**Computed electronic permittivity and mean nearest-neighbour distance for crystals that contain oxygen**

The following table presents calculated values of the electronic permittivity and mean nearest-neighbour distance for 10 crystals that contain oxygen. The calculations were performed in VASP with PBE+D3(BJ).

| crystal | structure | electronic relative permittivity | mean nearest-neighbour distance (Å) |
|---|---|---|---|
| BiSb3Br4O4 | I4mm | 7.2 | 2.5297 |
| BiBrO | P4/nmm | 6.7 | 2.6203 |
| MgSn3O4 | Amm2 | 6.4 | 2.1106 |
| ZnPb3O4 | P4mm | 6.3 | 2.2256 |
| SbAsO4 | P2_1/m | 4.4 | 1.7712 |
| SnO2 | CdI2 type | 4.1 | 2.1173 |
| TeSeO6 | C2 | 3.9 | 1.8594 |
| Mg3PbO4 | I4mm | 3.9 | 2.0350 |
| AlGaO3 | R3m | 3.8 | 1.8580 |
| H2O | I4_1/amd | 2.4 | 0.9908 |

The highest electronic permittivity in the table belongs to BiSb3Br4O4, at 7.2, while the lowest is that of H2O, at 2.4. A tendency can be observed for the electronic permittivity to be higher in crystals whose mean nearest-neighbour distance is larger, though not without exceptions. Mg3PbO4 departs from this tendency: its mean nearest-neighbour distance is larger than that of SbAsO4 (2.0350 Å against 1.7712 Å), yet its electronic permittivity is lower (3.9 against 4.4). In mean nearest-neighbour distance, MgSn3O4 and SnO2 are almost equal, at 2.1106 Å and 2.1173 Å. In electronic permittivity, by contrast, they differ distinctly, at 6.4 and 4.1.